Here you find 8 point defects in crystals that contain cobalt, each with its change in volume per atom, distance to the site's neighbours and maximum atomic spin moment. These numbers come from PBEsol calculations run in Quantum ESPRESSO.

```
crystal     crystal structure                      defect  change in volume (%)  mean distance to neighbours (Å)  max. spin moment of an atom (μB)
HfCoSi           half-Heusler  Ta-doped, cell of 24 atoms                -0.981                            2.404                              0.32
Co5Pd                  P4/mmm                       5% Cu                 0.364                            2.496                              1.83
FeCo2Ni                P4/mmm                      25% Zn                 0.693                            2.488                              2.59
ZrCoBi           half-Heusler                      25% Fe                 0.829                            2.675                              1.26
Fe3CoNiPt                P4mm                    16.7% Al                 1.045                            2.592                              2.85
AlCoCu           half-Heusler  Pd-doped, cell of 24 atoms                 2.348                            2.468                              0.96
Co2NiCu                  Pmm2                      25% Pt                 2.664                            2.521                              1.77
Li2NbCo3O8             P6_3mc  Sn-doped, cell of 28 atoms                 4.759                            2.063                              0.28
```

Of all crystals here, Sn-doped Li2NbCo3O8 comes out with the smallest maximum atomic spin moment, 0.28 μB. At the other end is Fe3CoNiPt with 16.7% Al, with 2.85 μB. On the whole, a larger distance to the site's neighbours tends to come with a larger maximum atomic spin moment. ZrCoBi with 25% Fe and FeCo2Ni with 25% Zn go against this tendency. With a distance to the site's neighbours of 2.675 Å, ZrCoBi with 25% Fe is above FeCo2Ni with 25% Zn (2.488 Å), while the maximum atomic spin moment of ZrCoBi with 25% Fe, 1.26 μB, is smaller than that of FeCo2Ni with 25% Zn, 2.59 μB. If you take only the 3 crystals that contain nickel, the mean maximum atomic spin moment is 2.40 μB, compared with 0.93 μB for the rest. FeCo2Ni with 25% Zn and Pd-doped AlCoCu have nearly the same distance to the site's neighbours (2.488 Å and 2.468 Å), but clearly different values of the maximum atomic spin moment: 2.59 μB and 0.96 μB.